Listed below are the change in volume per atom, density of states near the Fermi level and distance to the site's neighbours of 11 point defects in crystals that contain gallium, as calculated with r2SCAN in VASP 6.6.1.

| crystal | crystal structure | defect | change in volume (%) | DOS within 0.4 eV of the Fermi level (states/eV per atom) | mean distance to neighbours (Å) |
|---|---|---|---|---|---|
| YTi2Ga4 | I4/mmm | Si-doped, cell of 28 atoms | -0.54 | 0.70 | 2.7745 |
| SrGa2 | P6/mmm | Ca-doped, cell of 24 atoms | -1.17 | 0.37 | 3.4202 |
| Ta3Nb3Ga4 | Amm2 | 25% Sn | 4.55 | 0.35 | 2.7966 |
| LiGa3 | Cu3Au type | Hf-doped, cell of 32 atoms | 0.23 | 0.32 | 2.8853 |
| KGa2In2 | I4/mmm | 25% Al | 1.05 | 0.30 | 2.8022 |
| SrAl2GaAs | P3m1 | Si-doped, cell of 30 atoms | -0.57 | 0.21 | 2.5029 |
| Ga2SbAs | P3m1 | 11.1% S | 0.39 | 0.15 | 2.5319 |
| Ga4In2Sb5As | Pm | 20% Sn | -0.60 | 0.15 | 2.7493 |
| Al3Ga3As2PN3 | P31m | Zn-doped, cell of 36 atoms | -0.53 | 0.12 | 2.2504 |
| Ga3PN2 | P3m1 | Ge-doped, cell of 36 atoms | 0.69 | 0.10 | 1.9118 |
| GaB5As3P3 | P3m1 | Zn-doped, cell of 36 atoms | 2.75 | 0.06 | 2.2627 |

- The highest density of states near the Fermi level in the table is found for Si-doped YTi2Ga4 (0.70 states/eV per atom), and the lowest density of states near the Fermi level for Zn-doped GaB5As3P3 (0.06 states/eV per atom).
- A broad positive relation between density of states near the Fermi level and distance to the site's neighbours is seen: the crystals with a higher density of states near the Fermi level mostly show a larger distance to the site's neighbours.
- The tendency does not hold for Si-doped YTi2Ga4 and Hf-doped LiGa3. With a density of states near the Fermi level of 0.70 states/eV per atom, Si-doped YTi2Ga4 exceeds Hf-doped LiGa3 (0.32 states/eV per atom), but its distance to the site's neighbours, 2.7745 Å, is smaller than that of Hf-doped LiGa3, 2.8853 Å.
- For the remaining crystals the mean density of states near the Fermi level is 0.32 states/eV per atom, whereas for the 3 crystals that contain phosphorus it is 0.09 states/eV per atom.